On the volume per atom and formation energy of crystals of space group Cmcm that contain selenium

MACE-MPA-0 calculations in MACE give the volume per atom and formation energy shown below for 16 crystals of space group Cmcm that contain selenium.

| crystal | volume per atom (Å³) | formation energy (eV/atom) |
|---|---|---|
| Na2SeO4 | 14.7 | -1.4907 |
| Ni3Se2S | 17.0 | -0.2418 |
| Sn2PbSeS2 | 26.8 | -0.4573 |
| RbNaSe | 35.4 | -0.9273 |
| RbAuSe | 34.9 | -0.7655 |
| CaSe4S | 30.8 | -0.4778 |
| Ga2Tl2Te3Se | 31.8 | -0.4408 |
| CsLuCdSe3 | 32.0 | -1.3506 |
| RbHgSe | 37.0 | -0.4780 |
| ScBiSeO2 | 17.4 | -2.0078 |
| RbInSe | 33.1 | -0.4897 |
| CsAuSe | 38.8 | -0.7966 |
| CsYHgSe3 | 32.8 | -1.2510 |
| MgSeO4 | 12.8 | -1.5848 |
| Cu3Se2S | 19.1 | -0.1815 |
| Li2SeO4 | 11.5 | -1.5355 |

Of all entries, Cu3Se2S has the highest formation energy, at -0.1815 eV/atom, and ScBiSeO2 the lowest, at -2.0078 eV/atom. Across these crystals, the formation energy says little about the volume per atom. Mean formation energy: -1.6547 eV/atom for the 4 crystals that contain oxygen, -0.6548 eV/atom for the others.